Sheets that contain cadmium: mean nearest-neighbour distance, layer spacing and energy above the bulk

For this exercise I calculated the mean nearest-neighbour distance, layer spacing and energy above the bulk of 10 sheets that contain cadmium with PET-OMat-S+D3(BJ), running UPET, and collected the results in the table below.

| crystal | form | mean nearest-neighbour distance (Å) | layer spacing (Å) | energy above the bulk (J/m²) |
|---|---|---|---|---|
| Cd2HgCl6 | 2 layers | 2.662 | 5.883 | 0.198 |
| CdCl2 | 4 layers | 2.656 | 5.872 | 0.201 |
| ZnCd2Cl6 | 2 layers | 2.554 | 5.871 | 0.203 |
| ZnCdCl4 | 2 layers | 2.514 | 5.861 | 0.210 |
| Zn3CdCl8 | 2 layers | 2.496 | 5.865 | 0.211 |
| CdI2 | 2 layers | 3.004 | 6.876 | 0.217 |
| MgCdI4 | 4 layers | 2.937 | 6.847 | 0.219 |
| Cd2AsBr | 4 layers | 2.647 | 7.128 | 0.292 |
| CdPSe3 | 2 layers | 2.327 | 6.657 | 0.318 |
| CdSnS2 | 3 layers | 2.552 | 7.645 | 0.327 |

A larger layer spacing tends to come with a higher energy above the bulk here, although the pattern is not strict. Among the exceptions I count Cd2HgCl6 and ZnCdCl4. Here the crystal with the larger layer spacing, Cd2HgCl6 (5.883 Å against 5.861 Å), has the lower energy above the bulk (0.198 J/m² against 0.210 J/m²). CdCl2 and Zn3CdCl8 likewise go against the trend. I get 5.872 Å and 5.865 Å for the layer spacing of CdCl2 and Zn3CdCl8, so CdCl2 has the larger layer spacing. Its energy above the bulk, however, is lower: 0.201 J/m² for CdCl2 and 0.211 J/m² for Zn3CdCl8. I split the table into the 5 crystals that contain chlorine and the remaining ones. Their mean layer spacings are 5.870 Å and 7.031 Å.